### Defect formation energy and gap between filled and empty levels of point defects in crystals that contain cadmium

Here you will find 11 point defects in crystals that contain cadmium, each with its defect formation energy and gap between filled and empty levels as calculated in GPAW at the PBE level.

\begin{tabular}{lrrrr}
\hline
crystal & crystal structure & defect & defect formation energy (eV) & gap between filled and empty levels (eV) \\
\hline
CdTe & wurtzite & Te vacancy, cell of 35 atoms & 1.8 & 0.993 \\
CdAl2O4 & spinel & Al vacancy, cell of 27 atoms & 10.7 & 0.000 \\
Ga2CdS4 & I-4 & Cd vacancy, cell of 34 atoms & 3.9 & 0.000 \\
MgCdSn2O6 & R3 & Cd vacancy, cell of 39 atoms & 5.4 & 0.000 \\
CsCdF3 & cubic perovskite & Cu interstitial, cell of 41 atoms & 3.9 & 0.000 \\
Zn2CdTe3 & P3m1 & Cd-on-Te antisite (next to 1 Cd and 3 Zn), cell of 24 atoms & 2.8 & 0.059 \\
CdSnF6 & R-3 & Sn interstitial, cell of 33 atoms & 0.6 & 1.852 \\
ZnCdHgS3 & P3m1 & Hg-on-Zn antisite, +2\% biaxial strain in the (0001) plane, cell of 24 atoms & 1.0 & 0.396 \\
Cd5TeSe4 & R3m & Se vacancy (site 1 of 4), cell of 29 atoms & 2.8 & 0.458 \\
Cd2AgCCl & P4mm & Cl vacancy, cell of 29 atoms & 1.9 & 0.000 \\
AlInCdO4 & R3m & O vacancy (site 2 of 4), cell of 27 atoms & 4.0 & 0.036 \\
\hline
\end{tabular}

In general, where the defect formation energy is higher, the gap between filled and empty levels is smaller, with some exceptions. The O vacancy in AlInCdO4 and the Cl vacancy in Cd2AgCCl go against this: the O vacancy in AlInCdO4 has a defect formation energy of 4.0 eV and the Cl vacancy in Cd2AgCCl one of 1.9 eV, but the gap between filled and empty levels is 0.036 eV for the O vacancy in AlInCdO4 and 0.000 eV for the Cl vacancy in Cd2AgCCl, so that of the O vacancy in AlInCdO4 is larger.

Defect energies are given for neutral defects, with atoms exchanged with the pure elements.